This table covers 10 crystals that contain tin. For each it gives mean nearest-neighbour distance and band gap, as calculated with PBEsol using VASP 6.6.1.

```
crystal             mean nearest-neighbour distance (Å)  band gap (eV)
Ti3Fe6Sn2C (P-3m1)                                2.295           0.00
SnPbBi2O6 (R32)                                   2.134           0.78
HfSn3S8 (P-4m2)                                   2.485           0.00
K2Sn2O3 (I2_13)                                   2.282           1.07
Na2SnSe3 (P-1)                                    2.654           1.08
SnSiO4 (I4_1md)                                   1.813           2.35
Tl2SnF6 (Fm-3m)                                   2.225           4.29
CoAu2Sn (Heusler)                                 2.786           0.00
CaGe2Sn (P4/mmm)                                  3.098           0.00
PtSn (CsCl type)                                  2.880           0.00
```

In general, the larger the mean nearest-neighbour distance, the smaller the band gap. Na2SnSe3 and Ti3Fe6Sn2C go against this. The mean nearest-neighbour distance of Na2SnSe3 is larger, 2.654 Å against 2.295 Å. Yet its band gap is larger, 1.08 eV against 0.00 eV.